# Calculated density of states near the Fermi level, maximum zone-centre phonon frequency without LO shift and volume per atom of crystals of space group P6/mmm

Below are density of states near the Fermi level, maximum zone-centre phonon frequency without LO shift and volume per atom for 6 crystals of space group P6/mmm, as obtained from calculations with WC in SIESTA. The mean atomic mass follows directly from the composition and is not a calculation result.

| crystal | DOS within 0.2 eV of the Fermi level (states/eV per atom) | max. phonon at Γ, no LO shift (cm⁻¹) | mean atomic mass (u) | volume per atom (Å³) |
|---|---|---|---|---|
| AlB2 | 0.13 | 1002.48 | 16.20 | 8.63 |
| HfTiB4 | 0.13 | 879.98 | 44.93 | 9.13 |
| ScNbB4 | 0.16 | 847.46 | 30.18 | 9.40 |
| LiC6 | 0.16 | 1443.96 | 11.29 | 8.73 |
| MgB2 | 0.24 | 683.55 | 15.31 | 9.68 |
| YZn3C2 | 0.41 | 403.84 | 51.51 | 12.69 |

The data show a tendency for maximum zone-centre phonon frequency without LO shift to decrease as volume per atom increases: entries with a larger volume per atom mostly have a lower maximum zone-centre phonon frequency without LO shift. Compared with AlB2, LiC6 has a larger volume per atom (8.73 Å³ against 8.63 Å³) but a higher maximum zone-centre phonon frequency without LO shift (1443.96 cm⁻¹ against 1002.48 cm⁻¹), contrary to the tendency.